Mean nearest-neighbour distance and density of states near the Fermi level for crystals of three elements

The table below lists 8 crystals of three elements with their mean nearest-neighbour distance and density of states near the Fermi level. All values were calculated with LDA in CP2K 2026.2.

```
crystal   structure  mean nearest-neighbour distance (Å)  DOS within 0.2 eV of the Fermi level (states/eV per atom)
Ga2SbN        P-4m2                                 2.21                                                      0.446
GeSn2C         P3m1                                 2.28                                                      0.161
Ni3Si5Bi       P3m1                                 2.31                                                      0.252
Ga4Sb3As      P-43m                                 2.53                                                      0.022
Ga5Sb4As        R3m                                 2.56                                                      0.034
Al2GaAs3       Immm                                 2.60                                                      0.468
LaAlGe        P-6m2                                 2.72                                                      0.177
AlAgTe2     P-42_1m                                 2.76                                                      0.128
```

The largest mean nearest-neighbour distance in the table belongs to AlAgTe2 (2.76 Å). The smallest mean nearest-neighbour distance belongs to Ga2SbN (2.21 Å). In this table there is no clear relation between mean nearest-neighbour distance and density of states near the Fermi level.